## Computed values of maximum atomic spin moment and maximum gap near the Fermi level for point defects in crystals that contain carbon

Calculations with HSE06 in VASP gave the maximum atomic spin moment and maximum gap near the Fermi level of 12 point defects in crystals that contain carbon, which are collected in this table. Before these calculations, all structures had been relaxed with PBE.

| crystal | crystal structure | defect | max. spin moment of an atom (μB) | max. gap near the Fermi level (eV) |
|---|---|---|---|---|
| K2CaC2O6 | R-3m | Ba-doped, cell of 44 atoms | 0.01 | 5.6 |
| SiC | P6_3mc | C interstitial, cell of 33 atoms | 0.00 | 1.5 |
| ZnCO3 | R-3c | Sb-doped, cell of 40 atoms | 0.40 | 4.1 |
| TiSi5C6 | P3m1 | 5.56% B | 0.27 | 0.5 |
| SnC | zinc blende | Sn vacancy, cell of 31 atoms | 0.42 | 0.5 |
| HfSiC2 | R3m | Nb-doped, +2.25% biaxial strain in the (0001) plane, cell of 28 atoms | 0.16 | 1.7 |
| MnCO3 | R-3c | Cu-doped, cell of 40 atoms | 4.61 | 3.3 |
| AlAuC2N4 | C2/m | N vacancy (site 1 of 2), cell of 23 atoms | 0.06 | 2.2 |
| Cs4PdPtC4 | P-3m1 | Cu-doped, cell of 40 atoms | 0.03 | 1.5 |
| Si4PbC5 | R3m | N-doped, cell of 30 atoms | 0.14 | 0.6 |
| SrC2 | I4/mmm | C vacancy, cell of 23 atoms | 0.73 | 1.2 |
| Si5SnC6 | P3m1 | C interstitial, cell of 37 atoms | 0.38 | 1.1 |

The maximum gap near the Fermi level and the maximum atomic spin moment appeared unrelated across the table. Averaged over the 3 crystals that contain oxygen, the maximum atomic spin moment was 1.67 μB. For the rest it was 0.24 μB. The largest maximum atomic spin moment in the table, 4.61 μB, was found for Cu-doped MnCO3. The smallest, 0.00 μB, was found for the C interstitial in SiC.